Table of elastic constant C13, elastic constant C44 and longitudinal speed of sound for crystals of space group P-6m2

Calculations with PET-OMAD-S in UPET gave the elastic constant C13, elastic constant C44 and longitudinal speed of sound listed here for 10 crystals of space group P-6m2.

| crystal | C13 (GPa) | C44 (GPa) | longitudinal speed of sound (km/s) |
|---|---|---|---|
| Ti2NCl | 82.8 | 118.4 | 7.523 |
| TiAlMoC | 95.4 | 126.7 | 7.237 |
| Zr3HfN4 | 115.3 | 138.9 | 6.852 |
| Zr2HfN3 | 116.1 | 139.3 | 6.678 |
| Ta2NbCN2 | 169.0 | 163.2 | 6.464 |
| Zr3HfAlN3 | 111.0 | 125.9 | 6.429 |
| Ru6WMo | 185.5 | 127.5 | 6.083 |
| HfTaC2 | 181.2 | 161.5 | 5.840 |
| ZrTaCu2 | 98.6 | 47.0 | 3.861 |
| HfTaCu2 | 100.5 | 38.2 | 3.590 |

The elastic constant C13 and the elastic constant C44 tend to rise together: a higher elastic constant C13 usually goes with a higher elastic constant C44. Ru6WMo departs from this pattern relative to Zr2HfN3. Its elastic constant C13 is higher, 185.5 GPa against 116.1 GPa, while its elastic constant C44 is lower, 127.5 GPa against 139.3 GPa. Ru6WMo has the highest elastic constant C13, 185.5 GPa, while Ti2NCl has the lowest, 82.8 GPa.